**Zirconium-doped crystals: calculated distance to the site's neighbours, gap between filled and empty levels and change in volume per atom**

The table lists the distance to the site's neighbours, gap between filled and empty levels and change in volume per atom of 8 zirconium-doped crystals, calculated with PBE in GPAW 26.7.0.

| crystal | crystal structure | defect | mean distance to neighbours (Å) | gap between filled and empty levels (eV) | change in volume (%) |
|---|---|---|---|---|---|
| NbFeSb | half-Heusler | Zr-doped, cell of 24 atoms | 2.643 | 0.000 | 1.06 |
| NaNbO3 | R3c | Zr-doped, cell of 30 atoms | 2.025 | 0.000 | 1.80 |
| La2O3 | P-3m1 | Zr-doped, cell of 30 atoms | 2.281 | 0.000 | -2.57 |
| InHF2 | P4/mmm | Zr-doped, cell of 32 atoms | 1.984 | 0.000 | 3.74 |
| Al2O3 | R-3c | Zr-doped, cell of 40 atoms | 2.137 | 0.000 | 3.37 |
| Ti2Pt2SiGe | R3m | Zr-doped, −0.8% biaxial strain in the (0001) plane, cell of 24 atoms | 2.854 | 0.823 | 0.86 |
| Ti2Si3C5 | P3m1 | Zr-doped, cell of 30 atoms | 2.133 | 1.041 | 1.71 |
| BaSrTi2O6 | P4mm | Zr-doped, cell of 30 atoms | 2.087 | 1.884 | 2.14 |

The distance to the site's neighbours ranges from 1.984 Å for Zr-doped InHF2 to 2.854 Å for Zr-doped Ti2Pt2SiGe. The change in volume per atom and the distance to the site's neighbours tend to run in opposite directions: a larger change in volume per atom usually comes with a smaller distance to the site's neighbours. Zr-doped Al2O3 does not follow this tendency: its change in volume per atom is larger than that of Zr-doped NaNbO3 (3.37 % compared with 1.80 %), yet its distance to the site's neighbours is larger (2.137 Å compared with 2.025 Å). Crystals that contain oxygen, 4 in this table, reach a mean distance to the site's neighbours of 2.133 Å. The remaining crystals have a mean of 2.404 Å.